Results for films with (010) faces that contain phosphorus: surface energy and band gap

Using GPAW 26.7.0, PBEsol calculations were carried out for 9 films with (010) faces that contain phosphorus. The table holds their calculated surface energy and band gap.

| crystal | crystal structure | film | surface energy (J/m²) | band gap (eV) |
|---|---|---|---|---|
| TaNbAsP(010) | Cm | 8.4 Å | 2.8 | 0.000 |
| ZrP2(010) | Pnma | 7.0 Å | 1.7 | 0.000 |
| AlBPN(010) | Cm | 7.7 Å | 0.8 | 0.366 |
| Ag3SnP7(010) | P2_1/m | 5.5 Å | 0.8 | 0.000 |
| TaNbP2(010) | Pmm2 | 8.3 Å | 3.1 | 0.000 |
| MoAsP(010) | Cmc2_1 | 5.7 Å | 1.2 | 0.000 |
| Al6As5P(010) | Cm | 18.0 Å | 0.8 | 0.868 |
| Al2In3As2P3(010) | Cm | 4.1 Å | 0.6 | 1.778 |
| Al2GaP3(010) | Imm2 | 5.8 Å | 1.1 | 0.485 |

Of all entries, TaNbP2(010) gave the highest surface energy (3.1 J/m²) and Al2In3As2P3(010) the lowest (0.6 J/m²). Where the band gap was larger, the surface energy was usually lower. Against this, Al2GaP3(010) had a larger band gap than Ag3SnP7(010) (0.485 eV and 0.000 eV), while its surface energy was higher (1.1 J/m² and 0.8 J/m²). The 4 crystals that contain aluminium had a mean surface energy of 0.8 J/m². The others had a mean of 1.9 J/m².